The table lists the surface energy and mean nearest-neighbour distance of 15 films that contain titanium, all calculated with PET-OMat-S in UPET 0.3.1.

```
crystal         crystal structure    film  surface energy (J/m²)  mean nearest-neighbour distance (Å)
TiSiO4(100)                  Cmmm  12.6 Å                   0.61                                1.792
TiZnO3(11-20)                 R3c   5.1 Å                   0.90                                1.866
Sr2ZrTiO6(100)               I4/m   8.5 Å                   0.95                                2.065
Ti4CN3(110)                P4/mmm   6.4 Å                   1.21                                2.080
ZrTi5N6(100)                 C2/m  12.8 Å                   1.35                                2.104
TiTaC2(110)                P4/mmm  11.0 Å                   1.37                                2.143
Ti2AlGa(110)                 Pmmm   6.9 Å                   1.52                                2.752
Ti2BC(100)                 P2_1/m   8.7 Å                   1.59                                2.016
ZrTiSi4(010)                 Amm2   3.6 Å                   1.87                                2.467
TiAlNiRu(110)                P4mm   4.3 Å                   1.87                                2.460
TiSi(010)                    Pnma   7.2 Å                   1.87                                2.469
TiMo(010)                    Cmmm  11.7 Å                   1.95                                2.667
TiRu2W(110)                P4/mmm  10.4 Å                   2.37                                2.608
TiRe2Mo(110)              Heusler   6.6 Å                   2.96                                2.641
TiW4(100)                    C2/m  19.4 Å                   3.35                                2.670
```

Of the crystals in the table, Ti2AlGa(110) had the largest mean nearest-neighbour distance, at 2.752 Å, and TiSiO4(100) the smallest, at 1.792 Å. In most cases, a higher surface energy went with a larger mean nearest-neighbour distance. TiRu2W(110) and Ti2AlGa(110) went against this. With a surface energy of 2.37 J/m², TiRu2W(110) exceeded Ti2AlGa(110), at 1.52 J/m², yet the mean nearest-neighbour distance of TiRu2W(110) was 2.608 Å and thus smaller than the 2.752 Å of Ti2AlGa(110). A further exception was found for Ti2BC(100) and ZrTi5N6(100): Ti2BC(100) had the higher surface energy (1.59 J/m² against 1.35 J/m²), yet its mean nearest-neighbour distance was smaller than that of ZrTi5N6(100) (2.016 Å against 2.104 Å).